**Indium interstitials: maximum shift of a host atom and defect formation energy**

Given below are maximum shift of a host atom and defect formation energy of 6 indium interstitials, as calculated with PBE using Quantum ESPRESSO.

```
crystal     crystal structure                             defect  max. shift of a host atom (Å)  defect formation energy (eV)
Cs2LiInBr6              Fm-3m  In interstitial, cell of 31 atoms                           2.85                          0.94
GaIn3O6                    R3  In interstitial, cell of 41 atoms                           0.69                          5.01
InAlN2                 Pmn2_1  In interstitial, cell of 33 atoms                           1.33                          7.54
Ti4AlInC2               P-6m2  In interstitial, cell of 33 atoms                           1.01                          2.04
In5SbP4                   R3m  In interstitial, cell of 31 atoms                           0.29                          2.18
In2AsP                  P-4m2  In interstitial, cell of 33 atoms                           0.31                          2.75
```

The maximum shift of a host atom ranges from 0.29 Å for the In interstitial in In5SbP4 to 2.85 Å for the In interstitial in Cs2LiInBr6. No clear relation between the maximum shift of a host atom and the defect formation energy is seen in this table. The defects are neutral. Their energies are for atoms exchanged with the pure elements.